### Calculated density of states near the Fermi level and Fermi velocity for crystals of space group R-3m

This entry holds the density of states near the Fermi level and Fermi velocity of 14 crystals of space group R-3m, as calculated with PBEsol in Elk 10.4.9. The structures used here come from earlier relaxations with PBE. The mean atomic mass column comes from the formulas, not from the calculations.

| crystal | DOS within 0.2 eV of the Fermi level (states/eV per atom) | mean atomic mass (u) | mean Fermi velocity (×10⁵ m/s) |
|---|---|---|---|
| LaY | 1.302 | 113.9 | 3.33 |
| RuMo | 1.045 | 98.5 | 5.33 |
| TaMo | 0.965 | 138.4 | 5.56 |
| TiWN2 | 0.538 | 64.9 | 5.90 |
| InNi | 0.532 | 86.8 | 5.74 |
| HgSbS2 | 0.508 | 96.6 | 6.18 |
| ZrWN2 | 0.473 | 75.8 | 6.09 |
| AlIn | 0.465 | 70.9 | 13.19 |
| NaIn | 0.462 | 68.9 | 8.91 |
| ZrVC2 | 0.455 | 41.5 | 3.92 |
| TaVC2 | 0.417 | 64.0 | 4.85 |
| Ti2CN | 0.336 | 30.4 | 5.93 |
| SiSn | 0.237 | 73.4 | 4.61 |
| In2CO | 0.201 | 64.4 | 4.94 |

LaY has the highest density of states near the Fermi level here, at 1.302 states/eV per atom, and In2CO the lowest, at 0.201 states/eV per atom. Broadly, a higher mean atomic mass comes with a higher density of states near the Fermi level in this table, although the pattern is not strict. For ZrWN2 and TiWN2 the order is different: ZrWN2 has the higher mean atomic mass (75.8 u versus 64.9 u), while its density of states near the Fermi level (0.473 states/eV per atom) is lower than that of TiWN2 (0.538 states/eV per atom). SiSn likewise does not follow the pattern when set beside ZrVC2. With 73.4 u against 41.5 u, its mean atomic mass is higher, while its density of states near the Fermi level is lower: 0.237 states/eV per atom for SiSn and 0.455 states/eV per atom for ZrVC2.